**Exercise on point defects in crystals that contain boron: change in volume per atom and maximum atomic spin moment**

The table below lists the change in volume per atom and maximum atomic spin moment of 9 point defects in crystals that contain boron, all calculated with r2SCAN in the unnamed plane-wave code.

```
crystal      crystal structure                      defect  change in volume (%)  max. spin moment of an atom (μB)
Fe2B                    I4/mcm  Al-doped, cell of 24 atoms                 5.043                               2.6
B                         R-3m                    8.33% Be                 3.666                               0.2
Co2B                    I4/mcm                     12.5% P                 2.869                               1.5
Mg3BN3                P6_3/mmc                      25% Ge                 2.585                               0.2
CoNiB                     Ima2                      25% Mn                 2.499                               3.1
MnB2                    P6/mmm  Mg-doped, cell of 24 atoms                 2.297                               3.3
Ca3LiMgB3N6               R-3m   C-doped, cell of 28 atoms                 1.398                               0.2
KBe2BO3F2                  R32   N-doped, cell of 36 atoms                 0.755                               0.4
Fe5SiB2                 I4/mcm  Co-doped, cell of 32 atoms                -0.226                               2.6
```

Of the crystals in the table, Al-doped Fe2B has the largest change in volume per atom, 5.043 %, and Co-doped Fe5SiB2 has the smallest, -0.226 %. Knowing the maximum atomic spin moment of a crystal here tells us little about its change in volume per atom.